### Calculated density of states near the Fermi level and net spin moment per atom for crystals of three elements

The table below lists the density of states near the Fermi level and net spin moment per atom of 7 crystals of three elements, all calculated with MS-B86bl in VASP. The crystal structures used here had previously been relaxed with r2SCAN.

| crystal | structure | DOS within 0.2 eV of the Fermi level (states/eV per atom) | net moment per atom (μB) |
|---|---|---|---|
| LaFeO3 | R-3c | 0.334 | 0.90 |
| CrAg2O2 | P-3m1 | 0.353 | 0.55 |
| MnCo5Pd2 | I4/mmm | 0.487 | 1.68 |
| MnCo5Ni2 | I4/mmm | 0.511 | 1.69 |
| MnCo5Pt2 | I4/mmm | 0.496 | 1.70 |
| MnBiO3 | R3m | 0.122 | 0.80 |
| NiBiO3 | R3m | 0.124 | 0.20 |

Taken as a whole, the entries with a larger net spin moment per atom also show a higher density of states near the Fermi level in most cases. The trend does not hold for LaFeO3 and CrAg2O2. Although the net spin moment per atom of LaFeO3 is larger (0.90 μB compared with 0.55 μB), its density of states near the Fermi level of 0.334 states/eV per atom is lower than the 0.353 states/eV per atom of CrAg2O2. Of the crystals in the table, 4 contain oxygen. Their mean net spin moment per atom is 0.61 μB, while that of the rest is 1.69 μB. No consistent direction of the net spin moment per atom is seen down the group: MnCo5Ni2 1.69 μB, MnCo5Pd2 1.68 μB, MnCo5Pt2 1.70 μB. Of all entries, MnCo5Pt2 shows the largest net spin moment per atom (1.70 μB). At the other end stands NiBiO3, with 0.20 μB.